These are calculated values, not measured ones: density and maximum atomic spin moment for 10 crystals of two elements, computed with PBE using VASP.

| crystal | structure | density (g/cm³) | max. spin moment of an atom (μB) |
|---|---|---|---|
| VO2 | rutile | 4.60 | 1.1 |
| GdB6 | Pm-3m | 5.30 | 6.6 |
| CrSb | P6_3/mmc | 5.61 | 3.2 |
| Ru3O4 | Fd-3m | 7.52 | 0.6 |
| GaFe3 | Fm-3m | 8.26 | 2.4 |
| MnMo | R-3m | 8.92 | 1.9 |
| Fe2Pd | I4/mmm | 9.11 | 2.8 |
| Co2Mo | cubic Laves | 9.79 | 0.8 |
| Ni3Pt | C2/c | 12.59 | 0.7 |
| FePt2 | I4/mmm | 16.98 | 3.0 |

FePt2 has the highest density in the table at 16.98 g/cm³, and VO2 the lowest density at 4.60 g/cm³. For this set, knowing the maximum atomic spin moment tells you little about the density. For the 3 crystals that contain iron, the mean density comes to 11.45 g/cm³, compared with 7.76 g/cm³ for all other entries. PBE volumes are usually slightly above the measured values, and the densities slightly below.